This table contains 8 crystals that contain cadmium. Their longitudinal speed of sound, mean nearest-neighbour distance and Debye temperature were computed in SevenNet with SevenNet-l3i5+D3(BJ).

\begin{tabular}{lrrrr}
\hline
crystal & structure & longitudinal speed of sound (km/s) & mean nearest-neighbour distance (Å) & elastic Debye temperature (K) \\
\hline
Mg4CdO5 & Immm & 7.6 & 2.102 & 662.9 \\
Zn3CdHg2S6 & Cm & 4.0 & 2.402 & 214.0 \\
Mg3Cd3Se5S & P3m1 & 4.0 & 2.566 & 204.1 \\
KCdCClO3 & P-6m2 & 4.5 & 1.897 & 290.8 \\
InCdAgSe3 & Cm & 3.4 & 2.604 & 155.5 \\
CdTe & wurtzite & 3.1 & 2.827 & 137.9 \\
ZnCdSe2 & P3m1 & 3.6 & 2.511 & 182.8 \\
LiCd5O3F5 & R3m & 4.2 & 2.155 & 252.9 \\
\hline
\end{tabular}

Where the Debye temperature is higher, the mean nearest-neighbour distance is mostly smaller. An exception is found in Mg4CdO5 and KCdCClO3: the Debye temperature of Mg4CdO5 is higher (662.9 K against 290.8 K), yet its mean nearest-neighbour distance is larger (2.102 Å against 1.897 Å). Of all entries, CdTe has the largest mean nearest-neighbour distance, at 2.827 Å, while KCdCClO3 has the smallest, at 1.897 Å.